The calculations used rev-vdW-DF2 as implemented in VASP. They were carried out for 13 crystals of space group Pmm2. The table gives the resulting volume per atom, formation energy and density. Unlike the other columns, the mean atomic mass is fixed by the formula.

```
crystal	volume per atom (Å³)	formation energy (eV/atom)	density (g/cm³)	mean atomic mass (u)
CuSnO2	16.1	-0.9634	5.52	54
GaIn2BN4	15.2	0.2403	5.00	46
NbW2MoSe8	20.8	-0.6597	7.89	99
Cr2SeBr2O	20.6	-0.8829	4.82	60
TiTa2MoS8	18.9	-1.1497	5.58	64
NiBiSO2	13.7	-0.6086	8.02	66
MnFeAsCl	17.6	-0.1113	5.23	55
Cr2TeBr2O	23.9	-0.7005	4.71	68
HfNbW2Se8	21.8	-0.7326	8.06	106
Cr2SBr2O	20.2	-1.0598	4.28	52
Sc3B5N8	9.9	-0.8524	3.15	19
AlGaSbAs	26.4	-0.2423	4.61	73
Ti2TeCl2O	20.5	-1.6163	4.18	52
```

AlGaSbAs has the largest volume per atom of the table, 26.4 Å³. Sc3B5N8 has the smallest, 9.9 Å³. In most pairs of crystals, the one with the larger volume per atom also has the higher mean atomic mass. Ti2TeCl2O and NiBiSO2 go against this tendency. Ti2TeCl2O has the larger volume per atom, 20.5 Å³ against 13.7 Å³. Yet its mean atomic mass is lower, 52 u against 66 u.